We ran PBEsol calculations in GPAW for 9 crystals of space group I-42m that contain sulfur. The table shows the resulting formation energy, transverse speed of sound and Young's modulus.

| crystal | formation energy (eV/atom) | transverse speed of sound (km/s) | Young's modulus (GPa) |
|---|---|---|---|
| InCd2CuS4 | −0.57 | 2.1 | 58.5 |
| Mg2ScCuS4 | −1.28 | 2.4 | 44.5 |
| BeAg2SnS4 | −0.43 | 2.2 | 60.3 |
| BeAg2PbS4 | −0.32 | 1.8 | 47.2 |
| Cd4TeSeS2 | −0.53 | 1.7 | 43.5 |
| AlCd2AgS4 | −0.70 | 2.1 | 53.0 |
| Zn2GaCuS4 | −0.72 | 2.9 | 93.3 |
| CdAg2SiS4 | −0.46 | 2.0 | 50.3 |
| Mg2AlCuS4 | −1.12 | 2.9 | 63.3 |

The Young's modulus and the transverse speed of sound mostly go together: a higher Young's modulus usually means a higher transverse speed of sound. InCd2CuS4 and Mg2ScCuS4 break the trend. With 58.5 GPa, the Young's modulus of InCd2CuS4 is higher than the 44.5 GPa of Mg2ScCuS4. The transverse speed of sound of InCd2CuS4 is lower, though: 2.1 km/s against 2.4 km/s. The mean Young's modulus is 64.9 GPa for the 4 crystals that contain copper and 50.9 GPa for the rest. Across the table, the Young's modulus ranges from 43.5 GPa for Cd4TeSeS2 to 93.3 GPa for Zn2GaCuS4.